Films with (110) faces: electron affinity, ionisation energy and minimum direct gap

For 11 films with (110) faces, the electron affinity, ionisation energy and minimum direct gap were calculated in VASP 6.6.1 at the LAK level and are listed in the table. Before these calculations, all structures had been relaxed with PBEsol.

| crystal | crystal structure | film | electron affinity (eV) | ionisation energy (eV) | minimum direct gap (eV) |
|---|---|---|---|---|---|
| NaC(110) | I4_1/acd | 11.9 Å | 1.7 | 5.23 | 3.5 |
| ScInN2(110) | P4/mmm | 11.4 Å | 3.2 | 3.89 | 1.3 |
| BP(110) | – | 10 Å, P at the surface | 4.9 | 5.90 | 2.0 |
| MgO(110) | rock salt | 4.5 Å | 2.9 | 4.70 | 1.8 |
| MgV2O6(110) | C2/m | 9.8 Å | 5.0 | 7.82 | 2.9 |
| BeTe(110) | zinc blende | 7.9 Å | 3.1 | 5.47 | 2.9 |
| AlSb(110) | zinc blende | 15.2 Å | 4.1 | 5.00 | 1.6 |
| AlN(110) | rock salt | 10.0 Å | 3.2 | 4.69 | 1.5 |
| NaCl(110) | rock salt | 11.9 Å | 1.5 | 6.68 | 5.1 |
| CaTe(110) | rock salt | 4.5 Å | 2.5 | 5.00 | 2.5 |
| Pb3SeS2(110) | I4/mmm | 11.9 Å | 2.8 | 4.46 | 1.7 |

At the two ends of the minimum direct gap range are NaCl(110), with 5.1 eV, and ScInN2(110), with 1.3 eV. The minimum direct gap and the ionisation energy tend to rise together: where the minimum direct gap is larger, the ionisation energy is usually higher. An exception appears with NaC(110), whose minimum direct gap of 3.5 eV exceeds that of BP(110) (2.0 eV). Its ionisation energy, 5.23 eV, is nevertheless lower than that of BP(110), 5.90 eV.